The table below lists 13 films that contain beryllium with their mean nearest-neighbour distance, electron affinity and band gap, all calculated with r2SCAN in the unnamed plane-wave code.

| crystal | crystal structure | film | mean nearest-neighbour distance (Å) | electron affinity (eV) | band gap (eV) |
|---|---|---|---|---|---|
| Na2Be2O3(001) | P2_1/c | 9.8 Å | 1.774 | 1.22 | 3.69 |
| Be4CdSe2S3(11-20) | R3m | 3.6 Å | 2.078 | 2.99 | 3.63 |
| Zn4BeTe2Se3(100) | Imm2 | 4.0 Å | 2.366 | 3.04 | 2.54 |
| Be3CdSeS3(11-20) | R3m | 7.2 Å | 2.137 | 3.21 | 2.70 |
| Zn2BeTeSe2(11-20) | P3m1 | 8.0 Å | 2.328 | 3.29 | 2.58 |
| ZnBeTe2(110) | I-42d | 10.3 Å | 2.466 | 3.32 | 2.18 |
| BeSe(110) | zinc blende | 20.1 Å | 2.212 | 3.39 | 2.81 |
| BeAg2SnS4(100) | I-4 | 5.6 Å | 2.206 | 3.50 | 2.32 |
| Be5Sn5Sb4P6(110) | – | 10 Å, Sb at the surface | 2.282 | 4.17 | 0.60 |
| BeCdHgSe3(11-20) | P3m1 | 8.1 Å | 2.407 | 4.24 | 1.69 |
| Be5Sn5As4P6(110) | – | 10 Å, As at the surface | 2.252 | 4.56 | 0.57 |
| BeSnSb2(110) | I-42d | 10.7 Å | 2.535 | 4.59 | 0.15 |
| BeCdSn2P4(100) | I-4 | 14.2 Å | 2.319 | 4.69 | 0.18 |

The mean nearest-neighbour distance ranges from 1.774 Å for Na2Be2O3(001) up to 2.535 Å for BeSnSb2(110). The mean nearest-neighbour distance and the band gap tend to move in opposite directions in this table. Zn4BeTe2Se3(100) has a larger mean nearest-neighbour distance than Be5Sn5As4P6(110) (2.366 Å vs. 2.252 Å), yet the band gap of Zn4BeTe2Se3(100) is larger: 2.54 eV vs. 0.57 eV. Zn2BeTeSe2(11-20) and BeCdSn2P4(100) have nearly the same mean nearest-neighbour distance (2.328 Å and 2.319 Å), but clearly different band gaps: 2.58 eV and 0.18 eV.